Table of band gap and mean nearest-neighbour distance for sheets that contain germanium

We ran r2SCAN calculations in VASP for 14 sheets that contain germanium and report their band gap and mean nearest-neighbour distance in the following table.

```
crystal,band gap (eV),mean nearest-neighbour distance (Å)
Ge2Sn2Te5Se3,0.000,2.72
GeSnTe3Se,0.000,2.76
GeSn2Te5Se,0.000,2.81
GeSnTe4,0.000,2.86
GeSn2TeSe5,0.000,2.66
Ge2Sn2TeSe7,0.183,2.62
Ge2Se3S,0.232,2.49
Ge3Bi3SbAs2Se12,0.267,2.68
GeSb2S4,0.309,2.64
GeSnSe3S,0.537,2.55
GeSn3TeSe2S,1.450,2.64
HgGeBr6,1.802,2.54
ZnGeBr6,1.893,2.51
CdGeBr6,1.917,2.54
```

- As a rule, the mean nearest-neighbour distance tends to be smaller where the band gap is larger.
- Compare GeSn3TeSe2S and Ge2Se3S: GeSn3TeSe2S has a larger band gap, 1.450 eV against 0.232 eV, and still its mean nearest-neighbour distance of 2.64 Å is larger than the 2.49 Å of Ge2Se3S.
- If we take only the 3 crystals that contain bromine, the mean band gap is 1.871 eV, compared with 0.271 eV for the remaining ones.